This file covers 6 crystals of four elements. Their minimum direct gap and effective hole mass are results of calculations with v2-sregTM in VASP, not measured values. All calculations start from structures previously relaxed with r2SCAN. Mean atomic masses are included for reference. They follow from the formula of each crystal.

```
crystal      structure  mean atomic mass (u)  minimum direct gap (eV)  hole mass (mₑ)
Al3CuAs2Se2      P-4m2                 56.53                    1.212            0.50
LiAl3As2Se2      P-4m2                 49.46                    2.035            0.48
ZnIn2SnO6           R3                 50.97                    1.572            1.97
Sc2AlGaN4         P3m1                 30.33                    2.910            3.54
Ba2TaAsO6        Fm-3m                 62.65                    2.378            0.34
Al3AuAs2Se2      P-4m2                 73.21                    0.921            0.36
```

Of the crystals listed, Sc2AlGaN4 has the largest effective hole mass (3.54 mₑ) and Ba2TaAsO6 the smallest (0.34 mₑ). In general, a higher mean atomic mass is accompanied by a smaller effective hole mass, with some exceptions.

The tendency does not hold for Al3CuAs2Se2 and LiAl3As2Se2. Although the mean atomic mass of Al3CuAs2Se2 is higher (56.53 u compared with 49.46 u), its effective hole mass, 0.50 mₑ, is larger than that of LiAl3As2Se2, 0.48 mₑ. Averaged over the 3 crystals that contain selenium, the effective hole mass is 0.45 mₑ, while the remaining crystals average 1.95 mₑ.